Below, maximum shift of a host atom and density of states near the Fermi level for 8 helium interstitials. All of it was calculated in VASP at the r2SCAN level.

```
crystal  crystal structure                             defect  max. shift of a host atom (Å)  DOS within 0.4 eV of the Fermi level (states/eV per atom)
TiOsP                P-62m  He interstitial, cell of 28 atoms                          0.351                                                      0.449
NiB                   Cmcm  He interstitial, cell of 25 atoms                          0.218                                                      0.288
Sc2BC2              I4/mmm  He interstitial, cell of 26 atoms                          0.147                                                      0.311
Rh                     fcc  He interstitial, cell of 28 atoms                          0.136                                                      1.333
ZrHfCN                 R3m  He interstitial, cell of 29 atoms                          0.093                                                      0.227
Si5C                  P2/m  He interstitial, cell of 25 atoms                          0.086                                                      0.078
TiNbAlC              P-6m2  He interstitial, cell of 33 atoms                          0.219                                                      0.325
Ge5C                  P3m1  He interstitial, cell of 25 atoms                          0.070                                                      0.086
```

Crystals with a larger maximum shift of a host atom tend to have a higher density of states near the Fermi level as well, though not in every case. The He interstitial in NiB breaks this: its maximum shift of a host atom is larger than that of the He interstitial in Rh, 0.218 Å against 0.136 Å, yet its density of states near the Fermi level is lower, 0.288 states/eV per atom against 1.333 states/eV per atom. The density of states near the Fermi level spans from the He interstitial in Si5C, at 0.078 states/eV per atom, to the He interstitial in Rh, at 1.333 states/eV per atom. Averaged over the 5 crystals that contain carbon, the density of states near the Fermi level is 0.205 states/eV per atom, against 0.690 states/eV per atom for the rest.